The table below lists the Fermi velocity and mean nearest-neighbour distance of 10 crystals that contain nitrogen, all calculated with PBEsol in VASP.

| crystal | structure | mean Fermi velocity (×10⁵ m/s) | mean nearest-neighbour distance (Å) |
|---|---|---|---|
| Ir2N | antifluorite | 5.60 | 2.2999 |
| HfGeN2 | P4/mmm | 7.24 | 2.2503 |
| ZrAlCN | P4/mmm | 5.21 | 2.2090 |
| HfVSiN | R3m | 3.31 | 2.2056 |
| ZrN | zinc blende | 6.61 | 2.1334 |
| TaVCN | Pmm2 | 2.66 | 2.1302 |
| NbVCN | R3m | 4.67 | 2.0984 |
| Cu2IN | C2 | 3.37 | 2.0281 |
| TiTaN2 | P3m1 | 2.80 | 1.9639 |
| Ni2NF | P-4m2 | 1.62 | 1.8699 |

The Fermi velocity ranges from 1.62 ×10⁵ m/s for Ni2NF up to 7.24 ×10⁵ m/s for HfGeN2. Crystals with a larger mean nearest-neighbour distance tend to have a higher Fermi velocity as well. One exception is ZrAlCN. Its mean nearest-neighbour distance of 2.2090 Å is larger than the 2.1334 Å of ZrN, but its Fermi velocity, at 5.21 ×10⁵ m/s, is lower than that of ZrN, at 6.61 ×10⁵ m/s.